# Crystals of space group P3m1 that contain nitrogen: minimum direct gaps

For 11 crystals of space group P3m1 that contain nitrogen, CP2K calculations at the PBE level give the minimum direct gaps shown below. Structural relaxation used a different method, PBEsol. Mean atomic masses are fixed by the formulas and need no calculation.

| crystal | mean atomic mass (u) | minimum direct gap (eV) |
|---|---|---|
| Al2GaN3 | 27.6 | 2.93 |
| Sc6AlGaN8 | 29.9 | 1.21 |
| Sc2AlGaN4 | 30.3 | 2.68 |
| YAl3Ga2N6 | 32.8 | 1.13 |
| ScAl2InN4 | 33.7 | 1.66 |
| Al2InN3 | 35.1 | 1.19 |
| Sc2InN3 | 41.1 | 1.74 |
| Y3Sc2InN6 | 46.3 | 0.98 |
| YGaN2 | 46.7 | 1.17 |
| ScIn3N4 | 55.7 | 0.65 |
| AlGaIn6N8 | 56.1 | 0.37 |

The largest minimum direct gap belongs to Al2GaN3 (2.93 eV), the smallest to AlGaIn6N8 (0.37 eV). By and large, the crystals with the higher mean atomic mass are those with the smaller minimum direct gap. Compare Sc2InN3 with YAl3Ga2N6. With 41.1 u, Sc2InN3 has the higher mean atomic mass (against 32.8 u), yet its minimum direct gap of 1.74 eV is larger than the 1.13 eV of YAl3Ga2N6. For Sc6AlGaN8 and Sc2AlGaN4, mean atomic mass is nearly equal (29.9 u against 30.3 u), while minimum direct gap differs clearly (1.21 eV against 2.68 eV). Mean minimum direct gap: 1.10 eV for the 6 crystals that contain indium, 1.82 eV for the rest. Whether each of these crystals can be made is not shown by such calculations, and some are known only on paper.